The table collects calculated formation energy, minimum direct gap and reflectance at 589 nm for 11 crystals that contain silicon. The method was HSE06, and the program VASP.

```
crystal,formation energy (eV/atom),minimum direct gap (eV),reflectance at 589 nm (%)
MgSiO3 (Cmcm),-2.73,7.100,6.85
SiGeO4 (I-4),-2.35,6.852,3.70
GeSiO3 (cubic perovskite),-1.73,3.514,16.90
SiSn6O8 (F-43m),-1.59,2.612,15.02
SiGe6O8 (F-43m),-1.49,3.679,11.64
SiPb6O8 (F-43m),-1.49,3.478,13.20
Si5SnN8 (Pm),-0.89,4.832,10.96
MgCuAgSiSe4 (I-4),-0.66,1.876,19.69
SiN2 (Pa-3),-0.63,7.462,13.68
CuSiPS (R3m),-0.42,1.867,26.68
Mg2SiSnAs4 (I-4),-0.41,1.911,30.14
```

On the whole, the reflectance at 589 nm is lower where the minimum direct gap is larger, though the tendency is not without exceptions. Not every pair fits, however. For SiN2 and Si5SnN8 the minimum direct gap is 7.462 eV and 4.832 eV, and the reflectance at 589 nm is 13.68 % and 10.96 %, so the larger minimum direct gap here goes with the higher reflectance at 589 nm.

Averaged over the 6 crystals that contain oxygen, the reflectance at 589 nm is 11.22 %. Over the remaining crystals it is 20.23 %. In the series SiGe6O8 11.64 %, SiSn6O8 15.02 %, SiPb6O8 13.20 %, only one element changes, moving down its group, but the reflectance at 589 nm neither rises nor falls all the way.